This brief covers 17 crystals that contain arsenic. Their minimum direct gap, mean nearest-neighbour distance and density were calculated with r2SCAN, run in VASP. The mean atomic mass column follows directly from each formula and was not calculated.

| crystal | minimum direct gap (eV) | mean atomic mass (u) | mean nearest-neighbour distance (Å) | density (g/cm³) |
|---|---|---|---|---|
| BaHfAs2O8 (P-3m1) | 4.7 | 49.47 | 1.813 | 5.075 |
| BiAsO4 (I4_1/a) | 3.6 | 57.98 | 1.827 | 7.621 |
| B5SbAsP3 (R3m) | 1.7 | 34.37 | 1.999 | 4.285 |
| AlB2As3 (P3m1) | 1.1 | 45.56 | 2.132 | 4.547 |
| Al2BAs3 (I-4m2) | 1.2 | 48.26 | 2.306 | 4.067 |
| Ga3AsP2 (P3m1) | 1.7 | 57.67 | 2.373 | 4.551 |
| Ga5As2P3 (R3m) | 1.5 | 59.14 | 2.381 | 4.630 |
| Al4As3P (I-42m) | 1.8 | 45.46 | 2.410 | 3.395 |
| Al4As3P (P-43m) | 1.7 | 45.46 | 2.415 | 3.395 |
| Al6GaAs6P (Cm) | 2.0 | 50.87 | 2.433 | 3.755 |
| Al2Ga2SbAs2P (Aem2) | 1.2 | 62.00 | 2.448 | 4.357 |
| Al8SbAs7 (Pm) | 1.6 | 53.88 | 2.468 | 3.785 |
| Al3Sb2As (P3m1) | 0.8 | 66.56 | 2.567 | 4.054 |
| In5As2P3 (C2) | 0.6 | 81.69 | 2.575 | 5.065 |
| YGaAs2 (P-4m2) | 0.8 | 77.12 | 2.580 | 4.539 |
| In3As2P (Pmm2) | 0.4 | 87.55 | 2.598 | 5.278 |
| CaZn2As2 (P-3m1) | 0.9 | 64.14 | 2.614 | 5.102 |

On the whole, the minimum direct gap falls as the mean nearest-neighbour distance rises. Compare Al6GaAs6P with AlB2As3: the mean nearest-neighbour distance is 2.433 Å against 2.132 Å, so larger for Al6GaAs6P, while the minimum direct gap of Al6GaAs6P is larger, 2.0 eV against 1.1 eV.